# Band gaps computed for crystals of space group C2/m that contain nitrogen

The table below lists the band gaps of 11 crystals of space group C2/m that contain nitrogen, calculated with revPBE in FLEUR MaX-R8.1. Before the calculations, each structure was relaxed using PBEsol. The mean atomic mass follows from the formula alone and is not computed.

```
crystal    band gap (eV)  mean atomic mass (u)
ZrHfNb4N6          0.000                  60.4
ZrHfMo4N6          0.000                  61.5
Sc5Al2N7           0.406                  26.9
Sc3Al2N5           0.682                  25.9
Sc3InN4            1.028                  38.2
TaNb4N5            0.000                  62.3
TaNbN2             0.000                  75.5
ZrHfV4N6           0.000                  46.5
Y6ScAlN8           0.237                  44.8
Sc3GaN4            0.616                  32.6
Sc3In2N5           1.641                  43.5
```

The 6 crystals that contain scandium have a mean band gap of 0.768 eV. The others have a mean of 0.000 eV. Crystals with a larger band gap tend to have a lower mean atomic mass. An exception: Sc3In2N5 has a larger band gap than Sc5Al2N7 (1.641 eV and 0.406 eV), but the mean atomic mass of Sc3In2N5, 43.5 u, is higher than that of Sc5Al2N7, 26.9 u. Band gaps calculated with revPBE are usually smaller than measured ones.